# A table of surface energy, ionisation energy and minimum direct gap for films with (010) faces

The table lists the surface energy, ionisation energy and minimum direct gap of 6 films with (010) faces, which I calculated with r2SCAN in the unnamed code.

| crystal | crystal structure | film | surface energy (J/m²) | ionisation energy (eV) | minimum direct gap (eV) |
|---|---|---|---|---|---|
| BaZnF4(010) | Cmc2_1 | 21.8 Å | 0.350 | 7.538 | 5.42 |
| MgZnO2(010) | Pmc2_1 | 5.6 Å | 1.358 | 5.398 | 2.50 |
| AlGaIn2Sb4(010) | Cm | 4.5 Å | 0.418 | 5.101 | 1.65 |
| Al2Ga3InSb6(010) | Cm | 13.1 Å | 0.592 | 4.830 | 1.02 |
| Sc4AlGaN6(010) | C2/m | 13.8 Å | 2.819 | 3.424 | 0.98 |
| In3Sb2As(010) | Imm2 | 6.9 Å | 0.489 | 4.974 | 0.95 |

At the top of the range in surface energy is Sc4AlGaN6(010) with 2.819 J/m², at the bottom BaZnF4(010) with 0.350 J/m². As a tendency, the crystals whose ionisation energy is higher have a lower surface energy. An exception to this tendency: MgZnO2(010) has an ionisation energy of 5.398 eV, above the 4.974 eV of In3Sb2As(010), but its surface energy (1.358 J/m²) is higher than that of In3Sb2As(010) (0.489 J/m²). Averaged over the 3 crystals that contain indium, the surface energy is 0.500 J/m², against 1.509 J/m² for the rest.